**Crystals of space group I4/mmm that contain chlorine: density and band gap**

Using SIESTA 5.4.2 and PBE, I worked out the density and band gap of 12 crystals of space group I4/mmm that contain chlorine. The results are gathered in the table.

| crystal | density (g/cm³) | band gap (eV) |
|---|---|---|
| Na5BrCl4 | 2.305 | 4.7 |
| Na5Br4Cl | 2.915 | 4.3 |
| K3Cd2Cl7 | 2.712 | 2.5 |
| Cs2AlInBr2Cl4 | 3.575 | 2.4 |
| Ca2ZnCl2O2 | 3.477 | 2.2 |
| Cs2AlInBr4Cl2 | 3.836 | 2.1 |
| Na3AuCl4 | 3.676 | 0.5 |
| Li3AuCl4 | 3.841 | 0.0 |
| Ca2PdCl2O2 | 3.891 | 0.0 |
| Ba2CuI2Cl4 | 3.811 | 0.0 |
| Cu3AuCl4 | 5.815 | 0.0 |
| Ca2CuI2Cl4 | 3.071 | 0.0 |

If I separate the 4 crystals that contain bromine from the others, their mean band gap comes to 3.4 eV, compared with 0.7 eV. Crystals with a larger band gap mostly turn out to have a lower density. Cs2AlInBr4Cl2 and Ca2CuI2Cl4 break the pattern. With 2.1 eV, Cs2AlInBr4Cl2 has the larger band gap (against 0.0 eV for Ca2CuI2Cl4), while its density of 3.836 g/cm³ is higher than the 3.071 g/cm³ of Ca2CuI2Cl4.